Mean nearest-neighbour distance and lattice parameter b for a set of crystals of space group Pm that contain phosphorus

What follows is a table of 8 crystals of space group Pm that contain phosphorus with their mean nearest-neighbour distance and lattice parameter b, each value calculated with LDA in SIESTA.

```
crystal,mean nearest-neighbour distance (Å),b (Å)
In3SbAsP,2.6017,4.323
AlGaSbP,2.4531,4.078
GaInAsP,2.4323,4.068
Al3Ga2InP6,2.3603,3.892
SiGe5P8,2.3165,3.730
Si3Sn3P8,2.3226,3.689
Si3Ge3P8,2.2725,3.595
Ru3W3P2,2.4243,2.947
```

In3SbAsP comes out with the largest lattice parameter b in the table (4.323 Å), and Ru3W3P2 with the smallest lattice parameter b (2.947 Å). The lattice parameter b follows the mean nearest-neighbour distance fairly well, in the sense that crystals whose mean nearest-neighbour distance is larger mostly have a larger lattice parameter b too. Ru3W3P2 and SiGe5P8 go against the trend. With a mean nearest-neighbour distance of 2.4243 Å, Ru3W3P2 lies above SiGe5P8 at 2.3165 Å, while its lattice parameter b is smaller, at 2.947 Å against 3.730 Å. A similar mean nearest-neighbour distance does not guarantee a similar lattice parameter b: GaInAsP and Ru3W3P2 have mean nearest-neighbour distances of 2.4323 Å and 2.4243 Å but lattice parameters b of 4.068 Å and 2.947 Å. The 3 crystals that contain indium have a mean lattice parameter b of 4.094 Å, while the others average 3.608 Å.

It is worth remembering that some of these crystals exist only on paper, and calculations of this kind don't show whether all of them can be made.